Distance to the site's neighbours and change in volume per atom for a set of tellurium-doped crystals

The table below lists distance to the site's neighbours and change in volume per atom for 8 tellurium-doped crystals. All values were calculated at the PBEsol level with VASP.

```
crystal       crystal structure                      defect  mean distance to neighbours (Å)  change in volume (%)
CuInS2                    I-42d  Te-doped, cell of 32 atoms                           2.6386                  2.23
GaN                 zinc blende  Te-doped, cell of 32 atoms                           2.2381                  3.75
In3SbAsP                   Imm2  Te-doped, cell of 30 atoms                           2.8820                  0.89
Sn2SbCl                    R-3m  Te-doped, cell of 28 atoms                           3.1384                  0.57
Ga5Sb2As3                   R3m  Te-doped, cell of 30 atoms                           2.7374                  2.12
Ga3In3Sb2As4               P3m1  Te-doped, cell of 36 atoms                           2.7389                  0.85
GaIn2Sb3                     Pm  Te-doped, cell of 24 atoms                           2.8892                  1.38
AlGa2In3As6                P3m1  Te-doped, cell of 36 atoms                           2.7927                  2.18
```

Of the crystals listed, Te-doped Sn2SbCl has the largest distance to the site's neighbours, at 3.1384 Å, and Te-doped GaN the smallest, at 2.2381 Å. A larger change in volume per atom mostly goes with a smaller distance to the site's neighbours in this set. Te-doped GaIn2Sb3 and Te-doped Ga3In3Sb2As4 do not follow this tendency. Te-doped GaIn2Sb3 has the larger change in volume per atom (1.38 % against 0.85 %), but its distance to the site's neighbours (2.8892 Å) is larger than that of Te-doped Ga3In3Sb2As4 (2.7389 Å). A mean distance to the site's neighbours of 2.8772 Å is found for the 5 crystals that contain antimony, and one of 2.5565 Å for the rest.